### Table of crystals that contain phosphorus with their shear modulus, elastic constant C13 and band gap

Calculations with PBE, run in SIESTA 5.4.2, provide the shear modulus, elastic constant C13 and band gap of the 10 crystals that contain phosphorus in the table below.

```
crystal           shear modulus (GPa)  C13 (GPa)  band gap (eV)
NaHgP (P6_3mc)                  13.11       7.47          0.000
NaSnP (P6_3mc)                  17.34      13.67          0.533
NaZnP (P4/nmm)                  26.57      24.03          1.126
BaCd2P2 (P-3m1)                 32.56      30.96          0.779
AlGa2SbP2 (P3m1)                36.16      29.20          0.000
AlInP2 (P-4m2)                  37.71      53.65          1.646
SrMg2P2 (P-3m1)                 40.85      26.42          1.486
Al2AsP (P-4m2)                  43.67      55.11          1.264
GaAlP2 (P-4m2)                  47.99      54.11          1.632
Ti4P2IBr (P-6m2)                53.88      45.33          0.000
```

- The elastic constant C13 and the shear modulus tend to rise together: a higher elastic constant C13 usually comes with a higher shear modulus.
- BaCd2P2 runs against this tendency: its elastic constant C13 is higher than that of SrMg2P2 (30.96 GPa against 26.42 GPa), yet its shear modulus is lower (32.56 GPa against 40.85 GPa).
- Al2AsP and Ti4P2IBr also break the tendency: Al2AsP has the higher elastic constant C13, 55.11 GPa against 45.33 GPa, but its shear modulus of 43.67 GPa is lower than the 53.88 GPa of Ti4P2IBr.